# Table: maximum gap near the Fermi level and defect formation energy of point defects in crystals that contain sulfur

This entry records the maximum gap near the Fermi level and defect formation energy of 14 point defects in crystals that contain sulfur. The values came from PBE calculations run in VASP.

```
crystal	crystal structure	defect	max. gap near the Fermi level (eV)	defect formation energy (eV)
CsRbGa2S4	C2	Rb vacancy, cell of 31 atoms	3.06	3.45
ZnBeS2	P3m1	Be-on-Zn antisite, −3% biaxial strain in the (0001) plane, cell of 36 atoms	2.92	-0.88
Li2S	Immm	S interstitial, +3.6% biaxial strain in the (110) plane, cell of 25 atoms	2.16	5.47
Zn2SeS	C222	Se vacancy, +0.75% biaxial strain in the (110) plane, cell of 31 atoms	1.62	3.29
CdS	wurtzite	S vacancy, −1.6% biaxial strain in the (0001) plane, cell of 35 atoms	1.59	1.19
KSbP2S7	C2	Sb-on-S antisite (site 1 of 4), cell of 33 atoms	1.45	1.71
ZnCd2S3	Cmc2_1	Cd-on-Zn antisite, cell of 24 atoms	1.28	0.35
ZnCdSeS	Pmm2	Zn vacancy, cell of 31 atoms	1.06	3.56
NaLiS2	P3m1	Li vacancy (site 3 of 4), cell of 47 atoms	0.99	2.28
HfSeS	–	Hf vacancy, sheet, cell of 35 atoms	0.96	7.62
Zn4Cd4Te7S	Cm	Zn vacancy (site 2 of 4), cell of 31 atoms	0.92	2.05
ZrSO	P4/nmm	Zr vacancy, cell of 47 atoms	0.74	9.72
MgZn2SeS2	P3m1	Mg interstitial, +1.5% biaxial strain in the (0001) plane, cell of 25 atoms	0.65	1.50
LiCrSeS	R3m	S vacancy, cell of 27 atoms	0.46	3.02
```

In this table, knowing the defect formation energy of a crystal said little about its maximum gap near the Fermi level. The 5 crystals that contain selenium had a mean maximum gap near the Fermi level of 0.95 eV. The others had a mean of 1.68 eV. Each defect was neutral, and its energy referred to exchange of atoms with the pure elements.